## Calculated values of effective electron mass and band gap for crystals that contain lanthanum

For 6 crystals that contain lanthanum, the table gives the effective electron mass and band gap as we calculate them with r2SCAN+rVV10, using the unnamed code. The crystal structures come from an earlier relaxation with PBEsol.

| crystal | structure | electron mass (mₑ) | band gap (eV) |
|---|---|---|---|
| KLaTaBiO6 | P4mm | 0.48 | 2.03 |
| La2ScAlO6 | P4/mmm | 0.59 | 3.39 |
| La2LuAlO6 | P4/mmm | 0.62 | 1.48 |
| La2YAlO6 | P4/mmm | 0.66 | 2.19 |
| La2Mn2O7 | Fd-3m | 1.02 | 1.39 |
| La2AlGaO6 | R-3 | 1.33 | 4.86 |

The band gap is largest for La2AlGaO6, at 4.86 eV, and smallest for La2Mn2O7, at 1.39 eV. For these crystals, the effective electron mass tells us little about the band gap: the two show no clear relation.